Formation energy, density and volume per atom of crystals of space group P4mm that contain tellurium

Values of formation energy, density and volume per atom for 15 crystals of space group P4mm that contain tellurium are given below. They were calculated with VASP at the r2SCAN level. The mean atomic mass is not a calculated result. It follows from the formula.

```
crystal       formation energy (eV/atom)  density (g/cm³)  mean atomic mass (u)  volume per atom (Å³)
NaGaTeSe                           -0.39              5.0                 74.82                24.621
MoTeO6                             -1.49              4.9                 39.94                13.508
Na2Cu2TeSe                         -0.65              5.1                 63.27                20.631
GaAgTeSe                            0.09              6.7                 96.04                23.720
WTeO6                              -1.60              6.3                 50.93                13.522
MgSn2Pb2Te5                        -0.24              6.9                131.41                31.610
Cu3Te2                             -0.06              7.6                 89.17                19.600
K2Cu2TeSe                          -0.67              4.6                 68.64                25.005
LaLuCu2Te2O2                       -2.02              7.8                 91.02                19.262
LaInCu2Te2O2                       -1.37              7.0                 83.50                19.691
Li2Cu2TeSe                         -0.68              5.5                 57.92                17.463
ZnSn2Pb3Te6                        -0.34              7.2                140.83                32.536
LaYCu2Te2O2                        -2.08              6.8                 80.26                19.549
LaScCu2Te2O2                       -1.94              6.6                 74.77                18.744
Rb2Cu2TeSe                         -0.64              5.1                 84.10                27.158
```

The mean atomic mass and the volume per atom tend to increase together in this table. Compare LaLuCu2Te2O2 with K2Cu2TeSe. The mean atomic mass is 91.02 u for LaLuCu2Te2O2 and 68.64 u for K2Cu2TeSe. The volume per atom is 19.262 Å³ for LaLuCu2Te2O2 and 25.005 Å³ for K2Cu2TeSe, so LaLuCu2Te2O2 has the smaller volume per atom despite its higher mean atomic mass. Cu3Te2 is another exception. It has the higher mean atomic mass (89.17 u against 74.82 u for NaGaTeSe), but its volume per atom is smaller: 19.600 Å³ against 24.621 Å³. Consider Li2Cu2TeSe 17.463 Å³, Na2Cu2TeSe 20.631 Å³, K2Cu2TeSe 25.005 Å³, Rb2Cu2TeSe 27.158 Å³. Only one element differs, moving down a group, and the volume per atom rises throughout. Mean volume per atom: 17.379 Å³ for the 6 crystals that contain oxygen, 24.705 Å³ for the rest.